Below are 9 crystals of four elements with their net spin moment per atom and degree of spin polarisation near the Fermi level, all computed with PBEsol using FLEUR MaX-R8.1.

```
crystal               net moment per atom (μB)  degree of spin polarisation (%)
GdMn2AlAs (I4mm)                           2.2                             17.7
Fe5Co2NiPt2 (P4/mmm)                       1.8                             53.1
Mn2CoNiSb2 (R3m)                           1.2                             97.0
CrFeIr4Ge2 (R-3m)                          0.9                              0.9
MnCoCu3Pd3 (P-4m2)                         0.8                             68.6
SrEuTi2O6 (I-42m)                          0.7                             87.3
AlCoCuRu (F-43m)                           0.4                             40.7
LaCoCuGe2 (I-4m2)                          0.2                             36.8
NbCoAgRu (Pmmm)                            0.2                             64.2
```

A plot of net spin moment per atom against degree of spin polarisation near the Fermi level for these crystals would show scatter rather than a trend. The degree of spin polarisation near the Fermi level ranges from 0.9 % for CrFeIr4Ge2 to 97.0 % for Mn2CoNiSb2.